Listed below are Poisson's ratio and minimum direct gap for 9 crystals that contain nitrogen. None of the values is measured, since all come from r2SCAN+rVV10 calculations in VASP.

| crystal | Poisson's ratio | minimum direct gap (eV) |
|---|---|---|
| ScN (NiAs type) | 0.2260 | 0.3 |
| YN (NiAs type) | 0.2509 | 0.7 |
| YN (rock salt) | 0.1981 | 1.0 |
| YAlIn2N4 (P2/m) | 0.2484 | 1.2 |
| YN (P6_3/mmc) | 0.3285 | 1.3 |
| GaN (P-6m2) | 0.2905 | 2.0 |
| AlN (P-6m2) | 0.2901 | 2.4 |
| YN (zinc blende) | 0.3743 | 2.5 |
| H4BrN (P-43m) | 0.2651 | 4.9 |

Where the Poisson's ratio is higher, the minimum direct gap is usually larger as well. YN (P6_3/mmc) runs against this tendency when compared with H4BrN. Its Poisson's ratio is higher, with 0.3285 as opposed to 0.2651. Its minimum direct gap, however, is smaller, with 1.3 eV as opposed to 4.9 eV. At 0.3743, the Poisson's ratio of YN (zinc blende) is the highest in the set. At 0.1981, that of YN (rock salt) is the lowest.